## Crystals of space group P-43m: formation energy, mean nearest-neighbour distance and density from calculation

Using GPAW 26.7.0, the formation energy, mean nearest-neighbour distance and density of the 7 crystals of space group P-43m collected in this table were computed with WC.

| crystal | formation energy (eV/atom) | mean nearest-neighbour distance (Å) | density (g/cm³) |
|---|---|---|---|
| GaB3P4 | −0.20 | 2.05 | 3.432 |
| Mg3ZnS4 | −1.28 | 2.38 | 2.549 |
| Ga4As3P | −0.32 | 2.42 | 4.960 |
| In4SbP3 | −0.15 | 2.59 | 5.109 |
| Si3Sb4 | 0.20 | 2.62 | 4.988 |
| Ca4Cl5F3 | −2.82 | 2.69 | 2.660 |
| Si3Bi4 | 0.31 | 2.72 | 7.173 |

Crystals with a higher density tend to have a higher formation energy as well. One deviation concerns Ga4As3P and GaB3P4, where the density is higher for Ga4As3P (4.960 g/cm³, compared with 3.432 g/cm³ for GaB3P4) but the formation energy of Ga4As3P (−0.32 eV/atom) is lower than that of GaB3P4 (−0.20 eV/atom). Among these crystals, Si3Bi4 has the highest density, 7.173 g/cm³, and Mg3ZnS4 the lowest density, 2.549 g/cm³.